### Films that contain copper and their calculated work function and density of states near the Fermi level

The work function and density of states near the Fermi level given below for 12 films that contain copper come from calculations with PBE in SIESTA. Each structure was first relaxed with PBEsol, and these calculations started from the result.

| crystal | crystal structure | film | work function (eV) | DOS within 0.2 eV of the Fermi level (states/eV per atom) |
|---|---|---|---|---|
| FeCu(11-20) | R-3m | 8.7 Å | 4.0 | 0.77 |
| AlNiCu(11-20) | P3m1 | 6.6 Å | 4.2 | 0.77 |
| Al5NiCuPt2(11-20) | P3m1 | 8.1 Å | 4.3 | 0.52 |
| LaCu2Si2(100) | I4/mmm | 4.1 Å | 3.5 | 0.41 |
| LaCuGe(11-20) | P6_3/mmc | 6.4 Å | 3.2 | 0.84 |
| AlCuAg(010) | Imm2 | 4.8 Å | 3.9 | 0.35 |
| Ni3Cu(111) | Cu3Au type | 8.1 Å | 5.0 | 1.32 |
| ZrTaCu(100) | I4mm | 4.3 Å | 3.5 | 1.29 |
| In4CuAg(100) | I422 | 13.5 Å | 3.8 | 0.40 |
| Co2Cu(001) | P2/m | 12.1 Å | 4.9 | 1.03 |
| Ca2CuCl2O2(100) | I4/mmm | 9.6 Å | 4.4 | 0.22 |
| HfTiCuRu(110) | P4mm | 6.6 Å | 3.8 | 0.89 |

Sorting the crystals by work function gives no clear ordering of the density of states near the Fermi level. The highest density of states near the Fermi level in the table belongs to Ni3Cu(111), at 1.32 states/eV per atom, while Ca2CuCl2O2(100) has the lowest, at 0.22 states/eV per atom.